We start from a table of 14 point defects in crystals that contain silicon. For each one it gives the maximum gap near the Fermi level, maximum atomic spin moment and change in volume per atom, as calculated with r2SCAN in the unnamed code.

| crystal | crystal structure | defect | max. gap near the Fermi level (eV) | max. spin moment of an atom (μB) | change in volume (%) |
|---|---|---|---|---|---|
| SiGe2Sn3N8 | Pm | V-doped, cell of 42 atoms | 1.001 | 0.748 | −0.97 |
| SiO2 | I-42d | 6.25% Fe | 2.534 | 3.101 | 0.24 |
| Si5GeN8 | Pm | C-doped, cell of 28 atoms | 2.881 | 0.411 | 1.31 |
| Si3N4 | P6_3/m | C-doped, cell of 28 atoms | 3.138 | 0.398 | 1.36 |
| SiC | P6_3mc | Mg-doped, cell of 48 atoms | 0.820 | 0.362 | 1.44 |
| Cu2SiS3 | Cmc2_1 | Cl-doped, cell of 36 atoms | 0.575 | 0.205 | 1.79 |
| CdSiSnO5 | C2/c | Ga-doped, cell of 32 atoms | 2.611 | 0.253 | 1.83 |
| SiGe3O8 | C2 | Al-doped, cell of 24 atoms | 4.591 | 0.178 | 2.16 |
| ZnAg2SiTe4 | I-4 | Bi-doped, cell of 40 atoms | 0.785 | 0.113 | 2.39 |
| Si3C5 | P-43m | Al-doped, cell of 64 atoms | 0.212 | 0.036 | 2.54 |
| Y2Si2O7 | P2_1/m | Ba-doped, cell of 44 atoms | 5.106 | 0.341 | 2.83 |
| ZnSiO3 | Imm2 | P-doped, cell of 50 atoms | 1.065 | 0.292 | 3.81 |
| Mg2SiSnO6 | R3 | In-doped, cell of 40 atoms | 3.936 | 0.073 | 4.69 |
| MgSiO3 | C2/c | 25% Sb | 2.350 | 0.198 | 6.79 |

Of the crystals in the table, SiO2 with 6.25% Fe has the largest maximum atomic spin moment, 3.101 μB, and Al-doped Si3C5 the smallest, 0.036 μB. On the whole, the maximum atomic spin moment decreases as the change in volume per atom increases. A case that runs against it is P-doped ZnSiO3, whose change in volume per atom of 3.81 % exceeds the 2.16 % of Al-doped SiGe3O8, while its maximum atomic spin moment of 0.292 μB is larger than the value for Al-doped SiGe3O8, 0.178 μB. Another exception is found when we compare MgSiO3 with 25% Sb with Al-doped Si3C5. The change in volume per atom of MgSiO3 with 25% Sb is larger, 6.79 % against 2.54 %, but its maximum atomic spin moment is larger: 0.198 μB for MgSiO3 with 25% Sb and 0.036 μB for Al-doped Si3C5.